The table lists the longitudinal speed of sound and maximum zone-centre phonon frequency without LO shift of 11 crystals of space group P4/mmm that contain phosphorus, as calculated with MACE-MPA-0 in MACE 0.3.16.

```
crystal	longitudinal speed of sound (km/s)	max. phonon at Γ, no LO shift (cm⁻¹)
Ba2SrBiP	3.1	178.6
Mg4PbBi2P2	3.4	359.2
YPbPS	4.4	204.7
CaMnPBr	4.9	297.0
CaMgHf2P4	5.4	386.4
GaNi5P	5.8	379.2
Sc2PCl3	6.0	250.6
CaMgV2P4	6.1	429.4
Sr2InPO6	6.4	1044.4
CaMgZr2P4	6.4	368.6
CaMgTi2P4	6.7	422.0
```

A tendency is seen for the maximum zone-centre phonon frequency without LO shift to rise with the longitudinal speed of sound: a higher longitudinal speed of sound mostly goes with a higher maximum zone-centre phonon frequency without LO shift. Against the trend, a higher longitudinal speed of sound is found for Sc2PCl3 than for Mg4PbBi2P2 (6.0 km/s and 3.4 km/s), whereas the maximum zone-centre phonon frequency without LO shift of Sc2PCl3 is lower: 250.6 cm⁻¹, compared with 359.2 cm⁻¹. CaMgZr2P4 and CaMgHf2P4 also depart from the tendency. Although a higher longitudinal speed of sound is obtained for CaMgZr2P4 (6.4 km/s, compared with 5.4 km/s for CaMgHf2P4), its maximum zone-centre phonon frequency without LO shift of 368.6 cm⁻¹ is lower than the 386.4 cm⁻¹ found for CaMgHf2P4.